We report here the densities of states near the Fermi level of 8 crystals of space group P-4m2 that contain antimony, as calculated at the SCAN level in VASP 6.6.1. The structures were not relaxed in this step but had already been optimised with PBE. It should be borne in mind that the mean atomic mass is determined by the formula and not by the calculations.

```
crystal	DOS within 0.2 eV of the Fermi level (states/eV per atom)	mean atomic mass (u)
GaSbN2	0.32	55
Al2SbAs	0.36	63
LiAgSnSb2	0.17	95
LiTlSnSb2	0.29	115
In2SbAs	0.41	107
LiInSnSb2	0.39	97
LiHgSnSb2	0.31	114
BiSbO4	0.21	66
```

The highest density of states near the Fermi level in the table is that of In2SbAs (0.41 states/eV per atom), and the lowest is that of LiAgSnSb2 (0.17 states/eV per atom). The density of states near the Fermi level gives no useful indication of the mean atomic mass for the crystals listed here. Calculations of this kind do not show whether all of these crystals can be made, and some of them exist only on paper.